Ionisation energy, electron affinity and effective hole mass for single layers

Below are 13 single layers with their ionisation energy, electron affinity and effective hole mass. All values come from r2SCAN+D3(BJ) calculations run in GPAW.

| crystal | ionisation energy (eV) | electron affinity (eV) | hole mass (mₑ) |
|---|---|---|---|
| GeSn3S8 | 6.941 | 5.4 | 0.43 |
| ZrS2 | 6.788 | 5.2 | 0.28 |
| InS | 6.657 | 4.3 | 4.12 |
| Sn3Se4S2 | 6.430 | 5.2 | 0.40 |
| HfTiS4 | 6.420 | 5.6 | 0.22 |
| MnS2 | 6.107 | 5.3 | 1.71 |
| Zr2HfSe6 | 5.958 | 5.1 | 0.20 |
| ZrHf4Se10 | 5.911 | 5.0 | 0.20 |
| Mo2TeS3 | 5.600 | 4.1 | 3.56 |
| MoSe2 | 5.560 | 4.0 | 0.61 |
| HgPbTe2 | 5.450 | 4.7 | 0.12 |
| BiSbTe2Se | 5.301 | 4.3 | 0.47 |
| As2Te3 | 4.821 | 4.1 | 0.24 |

- The electron affinity is largest for HfTiS4 and smallest for MoSe2, with values of 5.6 eV and 4.0 eV.
- The ionisation energy and the electron affinity tend to rise together: where the ionisation energy is higher, the electron affinity is usually larger.
- InS goes against this tendency. Its ionisation energy is higher than that of Zr2HfSe6 (6.657 eV against 5.958 eV), yet its electron affinity is smaller (4.3 eV against 5.1 eV).
- Averaged over the 4 crystals that contain tellurium, the electron affinity is 4.3 eV. For the rest it is 5.0 eV.